# Exercise: comparing outward shift of the neighbours and defect formation energy across point defects in crystals that contain arsenic

In this exercise we look at 15 point defects in crystals that contain arsenic. For each one, the outward shift of the neighbours and defect formation energy were calculated with PBE, using GPAW.

| crystal | crystal structure | defect | mean outward shift of neighbours (Å) | defect formation energy (eV) |
|---|---|---|---|---|
| Mn2AsPS6 | – | S vacancy (next to 1 P), sheet, cell of 29 atoms | -0.414 | 0.7 |
| Li3As | Fm-3m | Li vacancy (next to 4 As and 4 Li), cell of 63 atoms | -0.426 | 0.6 |
| Ge3As4 | P-43m | Ge-on-As antisite, cell of 28 atoms | -0.044 | 0.7 |
| GeAsSe | – | Ge vacancy (site 2 of 2), sheet, cell of 23 atoms | -0.586 | 2.3 |
| GaAlAs2 | R3m | As-on-Ga antisite, cell of 28 atoms | 0.124 | 1.9 |
| In6As5P | P3m1 | P-on-As antisite (site 2 of 5), cell of 36 atoms | -0.068 | 0.0 |
| GaIn3As4 | P-43m | As-on-Ga antisite, cell of 32 atoms | 0.104 | 1.7 |
| Ga2InAs3 | P3m1 | Ga vacancy (site 1 of 2), cell of 23 atoms | -0.186 | 3.1 |
| Al2AsP | R3m | Al vacancy (next to 1 As and 3 P), cell of 27 atoms | 0.019 | 4.8 |
| In4As3P | R3m | P-on-As antisite (site 1 of 3), cell of 32 atoms | -0.058 | 0.0 |
| Al2BAs3 | P3m1 | Al vacancy (site 2 of 2), cell of 23 atoms | -0.208 | 3.0 |
| Ga3AlAs4 | Pm-3m | As-on-Al antisite, cell of 32 atoms | 0.029 | 0.8 |
| GaInBiAs | R3m | As-on-Bi antisite, cell of 28 atoms | -0.193 | -0.5 |
| Al2In4AsP5 | Pm | Al vacancy (next to 4 P), cell of 23 atoms | 0.378 | 3.8 |
| Al3GaB2As6 | Cm | As vacancy (site 2 of 6), cell of 35 atoms | -0.407 | 2.6 |

If we sort by outward shift of the neighbours, the Al vacancy in Al2In4AsP5 comes out on top with 0.378 Å and the Ge vacancy in GeAsSe ends up last with -0.586 Å. The outward shift of the neighbours and the defect formation energy do not seem to follow each other here in any clear way.